# Table of static permittivity and minimum direct gap for crystals of two elements

Calculations with PW91 in VASP gave the static permittivity and minimum direct gap of 10 crystals of two elements. The table shows the results.

| crystal | static relative permittivity | minimum direct gap (eV) |
|---|---|---|
| GaN (zinc blende) | 11 | 1.560 |
| GaP (zinc blende) | 13 | 1.566 |
| GaN (wurtzite) | 11 | 1.727 |
| Na2Te (antifluorite) | 8 | 2.050 |
| AlN (zinc blende) | 9 | 4.041 |
| AlN (wurtzite) | 9 | 4.097 |
| SiC (zinc blende) | 10 | 4.556 |
| CaCl2 (fluorite) | 11 | 4.879 |
| CaCl2 (Pnnm) | 7 | 5.372 |
| BN (wurtzite) | 7 | 8.261 |

In this table, the minimum direct gap of BN is the largest, at 8.261 eV. That of GaN (zinc blende) is the smallest, at 1.560 eV. Crystals with a higher static permittivity mostly have a smaller minimum direct gap. An exception is CaCl2 (fluorite). Its static permittivity of 11 is higher than the 8 of Na2Te. Its minimum direct gap of 4.879 eV is larger than the 2.050 eV of Na2Te. A mean minimum direct gap of 1.618 eV holds for the 3 crystals that contain gallium. The other crystals have a mean minimum direct gap of 4.751 eV.